The table below gives the mean nearest-neighbour distance and density of 9 crystals of space group P-6 that contain phosphorus, as calculated with r2SCAN in VASP 6.6.1. The mean atomic mass is not a result of the calculations but follows directly from the formula.

| crystal | mean atomic mass (u) | mean nearest-neighbour distance (Å) | density (g/cm³) |
|---|---|---|---|
| Ca3Ag3AsP2 | 65 | 2.77 | 5.24 |
| Mn3Fe3Sb2P | 67 | 2.39 | 7.65 |
| Ta2NbP3 | 91 | 2.43 | 8.46 |
| Ca3Ag3As2P | 69 | 2.79 | 5.51 |
| Mn3Fe3SbP2 | 57 | 2.36 | 7.47 |
| Ca3Ag3SbP2 | 70 | 2.81 | 5.35 |
| TaNbP2 | 84 | 2.44 | 7.72 |
| TaNb5P6 | 69 | 2.44 | 6.38 |
| Ca3Ag3BiP2 | 79 | 2.83 | 5.97 |

The mean nearest-neighbour distance ranges from 2.36 Å for Mn3Fe3SbP2 to 2.83 Å for Ca3Ag3BiP2. The density and the mean nearest-neighbour distance broadly run in opposite directions: the crystals with a higher density mostly have a smaller mean nearest-neighbour distance. Against this tendency, Ca3Ag3BiP2 has a higher density than Ca3Ag3AsP2 (5.97 g/cm³ against 5.24 g/cm³) and still a larger mean nearest-neighbour distance (2.83 Å against 2.77 Å). When one element is exchanged for heavier members of the same group, as in Ca3Ag3AsP2 2.77 Å, Ca3Ag3SbP2 2.81 Å, Ca3Ag3BiP2 2.83 Å, the mean nearest-neighbour distance rises at each step.